### Calculated density and volume per atom of crystals that contain fluorine

Calculated values of density and volume per atom for 14 crystals that contain fluorine follow. Method: PBE+D3(BJ). Program: VASP 6.6.1. The mean atomic mass is not calculated but follows from the formula.

```
crystal         structure  density (g/cm³)  mean atomic mass (u)  volume per atom (Å³)
C4F                 Im-3m             2.34                  13.4                  9.51
C4F                 Pm-3m             2.14                  13.4                 10.39
AgH8O4F                P1             2.01                  14.2                 11.71
OF3                 Pm-3n             2.80                  18.2                 10.81
HClF2                P4mm             1.99                  18.6                 15.50
MgF2               rutile             3.13                  20.8                 11.00
NaF             rock salt             2.83                  21.0                 12.34
Na2F                  P-1             1.91                  21.7                 18.85
PF2           cubic Laves             3.53                  23.0                 10.82
CaF4               I4/mmm             2.63                  23.2                 14.64
KMgF3    cubic perovskite             3.11                  24.1                 12.86
ScF3            ReO3 type             2.54                  25.5                 16.66
BaF2             fluorite             4.79                  58.4                 20.24
BiF3                Fm-3m             9.32                  66.5                 11.85
```

The volume per atom ranges from 9.51 Å³ for C4F (Im-3m) to 20.24 Å³ for BaF2. Mean atomic mass and volume per atom tend to rise together: a higher mean atomic mass mostly means a larger volume per atom. BiF3 and Na2F run against the tendency. BiF3 has the higher mean atomic mass, 66.5 u against 21.7 u, yet the smaller volume per atom, 11.85 Å³ against 18.85 Å³.